Elastic constant C13, mean nearest-neighbour distance and bulk modulus computed for crystals that contain sulfur

Here are 11 crystals that contain sulfur. For each I give the elastic constant C13, mean nearest-neighbour distance and bulk modulus as I calculated them at the LDA level with SIESTA 5.4.2.

| crystal | structure | C13 (GPa) | mean nearest-neighbour distance (Å) | bulk modulus (GPa) |
|---|---|---|---|---|
| HfSnSe3S | P3m1 | 19 | 2.64 | 46 |
| WSeS | R3m | 20 | 2.44 | 66 |
| LiInS2 | P3m1 | 24 | 2.38 | 42 |
| SiS2 | I-42d | 40 | 2.14 | 35 |
| AlCdS2F | P4/mmm | 40 | 2.24 | 107 |
| Hg2TeS | P3m1 | 45 | 2.59 | 57 |
| MgHgS2 | P6_3mc | 46 | 2.47 | 62 |
| PtSeS | P3m1 | 55 | 2.45 | 82 |
| AlGaS3 | R32 | 61 | 2.37 | 103 |
| ZrS | WC type | 119 | 2.60 | 163 |
| NbS | NiAs type | 160 | 2.49 | 209 |

Where the elastic constant C13 is higher, the bulk modulus is mostly higher as well. SiS2 and WSeS don't fit the trend. Although SiS2 has the higher elastic constant C13 (40 GPa versus 20 GPa), its bulk modulus is lower: 35 GPa against 66 GPa. The elastic constant C13 ranges from 19 GPa for HfSnSe3S up to 160 GPa for NbS.